### Calculated mean nearest-neighbour distance and band gap of crystals that contain selenium

The table lists the mean nearest-neighbour distance and band gap of 13 crystals that contain selenium, as calculated with PBEsol in VASP 6.6.1. Band gaps calculated with PBEsol are usually smaller than measured ones.

```
crystal              mean nearest-neighbour distance (Å)  band gap (eV)
Sn3TeSe2 (Immm)                                    2.987            0.0
Pb3SeS2 (P31m)                                     2.870            1.1
Cd3Hg3Te5Se (P3m1)                                 2.775            0.0
Mg4Te3Se (P-43m)                                   2.673            2.0
YAlSe3 (R32)                                       2.625            1.0
InAg7Se4 (C2/m)                                    2.580            0.0
VGaSe2 (R-3m)                                      2.546            0.0
Zn3CdTeSe3 (Cm)                                    2.506            0.3
Mg4Se3S (Cm)                                       2.504            2.6
Mn2TeSe (Cm)                                       2.501            0.8
Zn2Hg2Te2SeS (P3m1)                                2.501            0.0
Mg3BeSeS3 (R3m)                                    2.330            2.5
FeCo8Se6S2 (I4/mmm)                                2.216            0.0
```

No clear relation between mean nearest-neighbour distance and band gap is seen in this table.